The distance to the site's neighbours and change in volume per atom of point defects in crystals that contain phosphorus

Calculations with PBE in VASP 6.6.1 have given us the distance to the site's neighbours and change in volume per atom of 8 point defects in crystals that contain phosphorus, which are set out in the table below.

```
crystal     crystal structure                                           defect  mean distance to neighbours (Å)  change in volume (%)
MgGa2P2              P6_3/mmc                                            25% Y                           2.8510                 2.163
In6SbP5                    Pm                       Pb-doped, cell of 24 atoms                           2.7351                 1.936
Al7As3P4                  R3m                                         8.33% Sn                           2.6233                 1.898
GaInAsP                   R3m                        S-doped, cell of 28 atoms                           2.6065                 1.247
Al4AsP3                 P-4m2  25% Ge, +1.5% biaxial strain in the (001) plane                           2.4534                 0.366
AlIn5As4P2                 Pm                       Si-doped, cell of 24 atoms                           2.5860                -0.448
Ga4SbAsP2                P3m1                       Se-doped, cell of 32 atoms                           2.6056                -0.467
Al6Sb4AsP                C222                       Ge-doped, cell of 24 atoms                           2.4905                -1.846
```

Among these crystals, MgGa2P2 with 25% Y has the largest distance to the site's neighbours, at 2.8510 Å, while Al4AsP3 with 25% Ge has the smallest, at 2.4534 Å. There is a general tendency for the distance to the site's neighbours to be larger where the change in volume per atom is larger, even if not every crystal follows it. Against this trend, Al4AsP3 with 25% Ge combines a larger change in volume per atom than Se-doped Ga4SbAsP2 (0.366 % versus -0.467 %) with a distance to the site's neighbours that is smaller (2.4534 Å versus 2.6056 Å). Taking the mean distance to the site's neighbours separately, we obtain 2.5383 Å for the 4 crystals that contain aluminium and 2.6995 Å for all others.